We calculated the lattice parameter b and maximum zone-centre phonon frequency without LO shift of 6 crystals of space group P2/m that contain sulfur with PBEsol, using VASP 6.6.1. The results are summarized in the table.

```
crystal     b (Å)  max. phonon at Γ, no LO shift (cm⁻¹)
ScAg2BiS4  3.8620                                 270.9
ScAg2SbS4  3.8246                                 271.8
ScAg2AsS4  3.7192                                 296.1
ScInAg2S4  3.7559                                 381.1
FeRuS4     3.4539                                 479.5
Mg6SO5     3.1038                                 597.3
```

Crystals with a larger lattice parameter b tend to have a lower maximum zone-centre phonon frequency without LO shift. One exception is ScInAg2S4. Its lattice parameter b of 3.7559 Å is larger than the 3.7192 Å of ScAg2AsS4, but its maximum zone-centre phonon frequency without LO shift, 381.1 cm⁻¹, is higher than that of ScAg2AsS4, 296.1 cm⁻¹.

Along the group series ScAg2AsS4 296.1 cm⁻¹, ScAg2SbS4 271.8 cm⁻¹, ScAg2BiS4 270.9 cm⁻¹, the maximum zone-centre phonon frequency without LO shift decreases without a break. The highest maximum zone-centre phonon frequency without LO shift in the table belongs to Mg6SO5, at 597.3 cm⁻¹, and the lowest to ScAg2BiS4, at 270.9 cm⁻¹.